Here you will find 7 crystals of two elements, each with its product of resistivity and mean free path and formation energy. None of these values are measured. They come from PBE calculations run in GPAW 26.7.0.

| crystal | structure | resistivity × mean free path (×10⁻¹⁶ Ω m²) | formation energy (eV/atom) |
|---|---|---|---|
| ZrBe5 | R32 | 17.9 | 0.34 |
| ScGe | Cmcm | 15.8 | -0.83 |
| LuAu | CsCl type | 11.7 | -0.87 |
| InSe | rock salt | 10.9 | -0.44 |
| Al2Cu | CdI2 type | 10.2 | -0.10 |
| VFe | CsCl type | 6.0 | -0.13 |
| IrRu | WC type | 5.0 | -0.02 |

Of the crystals listed, ZrBe5 has the highest formation energy (0.34 eV/atom) and LuAu the lowest (-0.87 eV/atom). We see no clear connection between the formation energy and the product of resistivity and mean free path of these crystals.